## Table: longitudinal speed of sound and mean nearest-neighbour distance for crystals of space group R-3m

Here I collect 9 crystals of space group R-3m together with their longitudinal speed of sound and mean nearest-neighbour distance. All values come from my own PBEsol calculations in the unnamed code.

| crystal | longitudinal speed of sound (km/s) | mean nearest-neighbour distance (Å) |
|---|---|---|
| SrCa | 3.140 | 4.019 |
| GePb4Te5 | 3.281 | 3.148 |
| AlIn | 3.381 | 3.053 |
| ZrAg | 3.951 | 2.964 |
| SrSi2 | 5.987 | 2.696 |
| Ta6Al7 | 5.415 | 2.622 |
| AlGaAu | 4.025 | 2.603 |
| AlFe2Sn | 6.162 | 2.486 |
| Y2HfB6 | 8.044 | 2.085 |

I find the highest longitudinal speed of sound for Y2HfB6, at 8.044 km/s, and the lowest for SrCa, at 3.140 km/s. If I compare two crystals from the table, the one with the higher longitudinal speed of sound more often than not has the smaller mean nearest-neighbour distance. Not every pair fits. For SrSi2 and AlGaAu the longitudinal speed of sound is 5.987 km/s and 4.025 km/s, the mean nearest-neighbour distance 2.696 Å and 2.603 Å, so SrSi2 has the larger mean nearest-neighbour distance in spite of its higher longitudinal speed of sound.